Mean nearest-neighbour distance and elastic constant C44 computed for crystals that contain nitrogen

We calculate the mean nearest-neighbour distance and elastic constant C44 of 10 crystals that contain nitrogen with PET-OMat-S in UPET, and the following table reports the results. Such calculations do not establish that all of these crystals can be made, and some of them have so far appeared only on paper.

```
crystal     structure  mean nearest-neighbour distance (Å)  C44 (GPa)
EuSiN2           P3m1                               1.8914      71.94
Li12CrMoN8      P-4m2                               1.9440      64.89
AlIn3N4         P-43m                               2.0258      97.15
Mn6Co2CN       P4/mmm                               2.0534      44.41
Ti3NbN4         Pm-3m                               2.1566     119.45
Sc2GaN3        I4/mmm                               2.1652     145.15
TaNbCN           R-3m                               2.2053     134.17
Sc5TiN6         P-3m1                               2.2178     152.26
HfN         rock salt                               2.2669     103.17
In5Sb3N2          R3m                               2.4954      13.78
```

In5Sb3N2 shows the largest mean nearest-neighbour distance in the table (2.4954 Å), while EuSiN2 shows the smallest (1.8914 Å). We find no clear connection between the elastic constant C44 and the mean nearest-neighbour distance of these crystals.